Crystals that contain aluminium: density, formation energy and volume per atom

For this exercise I calculated the density, formation energy and volume per atom of 17 crystals that contain aluminium with PBEsol, running VASP, and collected the results in the table below. Only the mean atomic mass is not a calculated result here. The formula determines it.

| crystal | structure | density (g/cm³) | mean atomic mass (u) | formation energy (eV/atom) | volume per atom (Å³) |
|---|---|---|---|---|---|
| Sc2TiAlO6 | P4/mmm | 4.24 | 26 | −2.89 | 10.214 |
| Sc3AlN4 | P-6m2 | 3.64 | 27 | −1.73 | 12.434 |
| AlCuSn2O6 | Pmm2 | 6.06 | 42 | −1.49 | 11.614 |
| Mg2AlAgS4 | Aem2 | 2.99 | 39 | −1.07 | 21.654 |
| AlRh | R-3m | 7.81 | 65 | −0.71 | 13.805 |
| V4AlC3 | P6_3/mmc | 5.42 | 33 | −0.60 | 10.222 |
| Al3NiPt4 | P3m1 | 13.42 | 115 | −0.58 | 14.233 |
| VMn3Al2B4 | Cm | 5.71 | 31 | −0.57 | 9.104 |
| AlIn3Ag4Se8 | C2 | 5.63 | 90 | −0.42 | 26.468 |
| Al3Ga4InAs8 | R3m | 4.76 | 67 | −0.33 | 23.433 |
| AlGa3Au2 | Pn-3m | 9.48 | 105 | −0.29 | 18.400 |
| Hf3Ti3Al2Au | Amm2 | 9.34 | 103 | −0.27 | 18.374 |
| AlGaIn4As5P | Cm | 5.15 | 80 | −0.24 | 25.827 |
| Al2Ga3Sb3As2 | Cm | 4.92 | 78 | −0.20 | 26.273 |
| Zn2AlCu5 | I4/mmm | 8.10 | 59 | −0.15 | 12.180 |
| Al7Mo6 | R-3m | 6.66 | 59 | −0.10 | 14.663 |
| AlGa4In3Sb8 | Pm | 5.46 | 102 | −0.07 | 30.900 |

No crystal in the table has a volume per atom above that of AlGa4In3Sb8 (30.900 Å³) or below that of VMn3Al2B4 (9.104 Å³). Crystals with a higher mean atomic mass mostly have a larger volume per atom as well.

There are exceptions, such as Al3NiPt4 and Al2Ga3Sb3As2: Al3NiPt4 has the higher mean atomic mass (115 u against 78 u), yet its volume per atom is smaller (14.233 Å³ against 26.273 Å³). AlRh and Mg2AlAgS4 likewise go against the trend. I get 65 u and 39 u for the mean atomic mass of AlRh and Mg2AlAgS4, so AlRh has the higher mean atomic mass. Its volume per atom, however, is smaller: 13.805 Å³ for AlRh and 21.654 Å³ for Mg2AlAgS4. Averaged over the 4 crystals that contain indium, the volume per atom is 26.657 Å³, against 14.859 Å³ for the rest.